This table lists the distance to the site's neighbours and change in volume per atom of 6 point defects in crystals that contain boron, as calculated with MACE-MPA-0 in MACE 0.3.16.

| crystal | crystal structure | defect | mean distance to neighbours (Å) | change in volume (%) |
|---|---|---|---|---|
| GaBP2 | P-4m2 | Zn-doped, cell of 32 atoms | 2.31 | -0.118 |
| Ti4BS2N | P-3m1 | C-doped, cell of 32 atoms | 2.14 | 0.221 |
| B8PN7 | Pm | 12.5% Si | 1.72 | 5.755 |
| Fe2MoB4 | Immm | W-doped, cell of 35 atoms | 2.37 | -0.087 |
| Fe3CoB4 | Amm2 | Ni-doped, cell of 24 atoms | 2.14 | -0.059 |
| B3Sb2P | P3m1 | Sn-doped, +1% biaxial strain in the (0001) plane, cell of 24 atoms | 2.25 | -0.031 |

With 2.37 Å, W-doped Fe2MoB4 has the largest distance to the site's neighbours listed, while B8PN7 with 12.5% Si has the smallest at 1.72 Å. The table shows a tendency for a larger distance to the site's neighbours to go along with a smaller change in volume per atom. W-doped Fe2MoB4 and Zn-doped GaBP2 go against this tendency. The distance to the site's neighbours of W-doped Fe2MoB4 is larger (2.37 Å against 2.31 Å), but its change in volume per atom is larger (-0.087 % against -0.118 %).